### A comparison of density of states near the Fermi level and Fermi velocity across crystals of two elements

This table collects calculated density of states near the Fermi level and Fermi velocity for 9 crystals of two elements. The calculations were carried out in FLEUR with PBE. The geometries come from an earlier relaxation with PBEsol.

| crystal | structure | DOS within 0.2 eV of the Fermi level (states/eV per atom) | mean Fermi velocity (×10⁵ m/s) |
|---|---|---|---|
| CoCu | P4/nmm | 0.91 | 3.166 |
| Li3Sb | P4/mmm | 0.46 | 5.584 |
| AgSb | NiAs type | 0.43 | 8.092 |
| AlRu | WC type | 0.54 | 6.118 |
| TaAl | P4/mmm | 0.37 | 5.761 |
| YGa2 | P6/mmm | 0.41 | 6.439 |
| AgMo | P4/nmm | 0.75 | 4.110 |
| LaAu | CsCl type | 0.93 | 5.695 |
| HfTa3 | P-6m2 | 1.33 | 3.657 |

The data suggest that the Fermi velocity tends to decrease as the density of states near the Fermi level increases, even if not every crystal follows this. AgSb goes against this. Its density of states near the Fermi level is higher than that of TaAl (0.43 states/eV per atom against 0.37 states/eV per atom), yet its Fermi velocity is higher (8.092 ×10⁵ m/s against 5.761 ×10⁵ m/s). The Fermi velocity is highest for AgSb, at 8.092 ×10⁵ m/s, and lowest for CoCu, at 3.166 ×10⁵ m/s.